Calculated transverse speed of sound and elastic constant C44 of crystals of space group P3m1 that contain sulfur

The table below lists the transverse speed of sound and elastic constant C44 of 9 crystals of space group P3m1 that contain sulfur, as calculated with Stillinger-Weber in LAMMPS.

```
crystal     transverse speed of sound (km/s)  C44 (GPa)
Cd6Se5S                                  2.4         30
Zn6TeSe2S3                               2.7         30
CdHgS2                                   2.3         29
Cd3HgSe2S2                               2.3         29
Zn6Se5S                                  2.4         29
Cd6Te2SeS3                               2.3         28
Zn3Hg3TeS5                               2.2         23
Hg6TeSeS4                                1.6         19
Hg6Se5S                                  1.5         18
```

Along Zn6Se5S 29 GPa, Cd6Se5S 30 GPa, Hg6Se5S 18 GPa, where only one element moves down its group, the elastic constant C44 does not follow a single direction. Crystals with a higher transverse speed of sound mostly have a higher elastic constant C44 as well. For the 5 crystals that contain mercury, the mean elastic constant C44 is 24 GPa. For the remaining crystals it is 29 GPa.